# Maximum shift of a host atom, gap between filled and empty levels, defect formation energy and outward shift of the neighbours for a set of point defects in crystals that contain gallium

This table summarizes calculated values of maximum shift of a host atom, gap between filled and empty levels, defect formation energy and outward shift of the neighbours for 10 point defects in crystals that contain gallium. Each value comes from PBEsol, as implemented in VASP 6.6.1.

\begin{tabular}{lrrrrrr}
\hline
crystal & crystal structure & defect & max. shift of a host atom (Å) & gap between filled and empty levels (eV) & defect formation energy (eV) & mean outward shift of neighbours (Å) \\
\hline
Al4GaN5 & R3m & Al-on-Ga antisite, cell of 40 atoms & 0.051 & 2.955 & -1.798 & 0.0 \\
ZnAlGaO4 & R3m & Ga-on-Al antisite, cell of 28 atoms & 0.057 & 1.762 & 2.489 & 0.1 \\
AlGaIn2AsP3 & Amm2 & Al-on-In antisite, cell of 32 atoms & 0.142 & 0.771 & -0.670 & -0.1 \\
AlGaIn2N4 & Pc & In vacancy (site 2 of 2), cell of 31 atoms & 0.785 & 0.544 & 4.967 & 0.4 \\
AlGa2Sb2As & Imm2 & As-on-Sb antisite (next to 4 Ga), cell of 30 atoms & 0.148 & 0.160 & -0.343 & -0.1 \\
GaInN2 & P-4m2 & Ga vacancy, cell of 31 atoms & 0.336 & 0.020 & 7.425 & 0.3 \\
LaGaO3 & R-3c & La vacancy, cell of 29 atoms & 0.196 & 0.000 & 12.797 & 0.2 \\
Ga2AsN & P-4m2 & As vacancy, cell of 31 atoms & 0.504 & 0.000 & -0.266 & -0.3 \\
Ga3InAs2P2 & Pmm2 & P vacancy (next to 2 Ga and 2 In), +1\% biaxial strain in the (001) plane, cell of 31 atoms & 0.513 & 0.000 & 2.682 & -0.2 \\
AlGaInAs3 & Imm2 & Ga vacancy, cell of 29 atoms & 0.366 & 0.000 & 3.416 & -0.3 \\
\hline
\end{tabular}

A larger maximum shift of a host atom generally goes along with a smaller gap between filled and empty levels in this set. Among the departures from this tendency is the In vacancy in AlGaIn2N4. Its maximum shift of a host atom of 0.785 Å exceeds the 0.196 Å of the La vacancy in LaGaO3, whereas its gap between filled and empty levels (0.544 eV) is larger than the 0.000 eV found for the La vacancy in LaGaO3. The 6 crystals that contain aluminium have a mean gap between filled and empty levels of 1.032 eV, compared with 0.005 eV for the rest.

The defects considered here are neutral, and their energies refer to atoms exchanged with the pure elements.